What follows is a table of 9 crystals of space group R-3. The density, band gap and maximum atomic spin moment in it were calculated at the PBE level with VASP.

```
crystal,density (g/cm³),band gap (eV),max. spin moment of an atom (μB)
HfNiO3,8.27,1.3,1.578
Co2Te3,7.98,0.0,0.814
Li2IrWO6,7.78,0.0,0.575
La2CoNiSe6,6.67,0.0,0.414
CoSnO3,6.39,0.0,2.568
Cr2Te3,6.39,0.0,3.175
Cr2Se3,5.52,0.0,3.066
ZrMnB2O6,4.13,2.1,4.518
MnCoC2O6,3.88,0.3,4.475
```

The density ranges from 3.88 g/cm³ for MnCoC2O6 up to 8.27 g/cm³ for HfNiO3. As a rough rule, crystals with a larger maximum atomic spin moment here tend to have a lower density, though not in every case. Compare HfNiO3 with La2CoNiSe6. Although HfNiO3 has the larger maximum atomic spin moment, 1.578 μB against 0.414 μB, its density of 8.27 g/cm³ is higher than that of La2CoNiSe6, 6.67 g/cm³.

One thing to watch: PBE tends to give slightly larger volumes than measured, and therefore slightly lower densities.